# Calculated maximum atomic spin moment, minimum optical phonon frequency, maximum zone-centre phonon frequency without LO shift and mean nearest-neighbour distance of crystals with the half-Heusler structure

This report covers 8 crystals with the half-Heusler structure. Their maximum atomic spin moment, minimum optical phonon frequency, maximum zone-centre phonon frequency without LO shift and mean nearest-neighbour distance were obtained from PBEsol calculations carried out in VASP and are given in the following table.

```
crystal  max. spin moment of an atom (μB)  min. optical phonon at Γ (cm⁻¹)  max. phonon at Γ, no LO shift (cm⁻¹)  mean nearest-neighbour distance (Å)
GdPtSb                                6.8                           122.79                                151.68                               2.8443
GdPtBi                                6.8                           110.91                                131.42                               2.8949
TbNiSb                                5.8                           162.65                                176.82                               2.7177
DyNiSb                                4.7                           156.69                                175.08                               2.7159
HoNiSb                                3.6                           152.07                                168.84                               2.7150
FeNiSb                                2.9                           168.23                                237.28                               2.4953
VWSi                                  1.0                           216.66                                288.56                               2.5317
HfCoSi                                0.4                           195.26                                271.26                               2.4761
```

The largest mean nearest-neighbour distance in the table belongs to GdPtBi (2.8949 Å), the smallest to HfCoSi (2.4761 Å). Where the maximum atomic spin moment is larger, the mean nearest-neighbour distance is usually larger too. FeNiSb and VWSi form an exception: the larger maximum atomic spin moment belongs to FeNiSb (2.9 μB, compared with 1.0 μB), whereas its mean nearest-neighbour distance (2.4953 Å) is smaller than that of VWSi (2.5317 Å).